The following table brings together 11 tin-doped crystals, with maximum gap near the Fermi level, change in volume per atom and substitution energy for each, as calculated with PBEsol in the unnamed program.

```
crystal	crystal structure	defect	max. gap near the Fermi level (eV)	change in volume (%)	substitution energy (eV)
YGaO3	Pnma	Sn-doped, cell of 40 atoms	3.39	3.39	3.1
AlAsN2O	Cc	Sn-doped, cell of 30 atoms	2.10	3.24	5.1
Ag2GeS3	Cmc2_1	Sn-doped, cell of 36 atoms	0.31	1.50	0.0
Sc2O3	C2/m	Sn-doped, cell of 30 atoms	3.26	1.34	6.7
VGaC2	Cm	Sn-doped, cell of 40 atoms	0.49	1.27	0.4
Ge	P4_32_12	Sn-doped, cell of 48 atoms	0.57	0.90	0.3
GeTe	R3m	Sn-doped, cell of 54 atoms	0.42	0.73	-0.3
Ta3N5	Cmcm	Sn-doped, cell of 48 atoms	1.34	0.70	5.6
YSc4InN6	Cm	Sn-doped, cell of 24 atoms	0.83	0.59	5.1
KNbO3	Amm2	Sn-doped, cell of 40 atoms	2.21	0.35	5.7
ZrO2	P2_1/c	Sn-doped, cell of 24 atoms	3.29	0.24	5.8
```

The substitution energy spans a range from −0.3 eV for Sn-doped GeTe up to 6.7 eV for Sn-doped Sc2O3. There is a general trend linking the two properties. Crystals whose substitution energy is higher mostly have a maximum gap near the Fermi level that is larger too. The trend does not always hold. Sn-doped Ta3N5 has a higher substitution energy than Sn-doped YGaO3 (5.6 eV against 3.1 eV), yet its maximum gap near the Fermi level is smaller: 1.34 eV compared with 3.39 eV.